Here we compare 17 crystals of space group P3m1 that contain tellurium in terms of their effective hole mass, lattice parameter a and density. The values were computed with rev-vdW-DF2, using VASP.

| crystal | hole mass (mₑ) | a (Å) | density (g/cm³) |
|---|---|---|---|
| W2TeS3 | 0.9 | 3.256 | 8.349 |
| W2Mo2TeSe7 | 1.5 | 3.331 | 8.128 |
| WMoTeSe3 | 1.2 | 3.358 | 8.215 |
| W4Te5Se3 | 1.6 | 3.446 | 9.479 |
| Mo2Te3Se | 1.8 | 3.475 | 7.523 |
| W2Te3Se | 1.3 | 3.476 | 9.503 |
| WMo3Te6Se2 | 1.7 | 3.476 | 8.021 |
| W4Te7Se | 1.4 | 3.505 | 9.524 |
| Sc2GeSb2Te7 | 0.3 | 4.206 | 5.942 |
| Ge2BiAsTe5 | 0.1 | 4.234 | 6.703 |
| ScGe2BiTe5 | 0.2 | 4.240 | 6.439 |
| YGe2SbTe5 | 0.2 | 4.276 | 6.057 |
| YGeSb3Te7 | 0.1 | 4.301 | 6.148 |
| Ge2BiSbTe5 | 0.1 | 4.303 | 6.702 |
| Zn2SnTe3 | 0.4 | 4.354 | 5.218 |
| GeBi3SbTe7 | 0.1 | 4.367 | 7.212 |
| ZnPbTe2 | 0.4 | 4.375 | 5.999 |

A useful split is between the 7 crystals that contain selenium and the others. The mean effective hole mass is 1.5 mₑ for the former and 0.3 mₑ for the latter. Crystals with a larger lattice parameter a mostly show a smaller effective hole mass, even if a few do not follow this pattern. One exception is ZnPbTe2: its lattice parameter a of 4.375 Å is larger than that of Ge2BiAsTe5 (4.234 Å), but its effective hole mass, 0.4 mₑ, is larger than the 0.1 mₑ of Ge2BiAsTe5. Likewise, WMo3Te6Se2 and W2TeS3 do not follow the general pattern: the lattice parameter a is larger for WMo3Te6Se2 (3.476 Å) than for W2TeS3 (3.256 Å), while the effective hole mass is larger for WMo3Te6Se2 (1.7 mₑ) than for W2TeS3 (0.9 mₑ).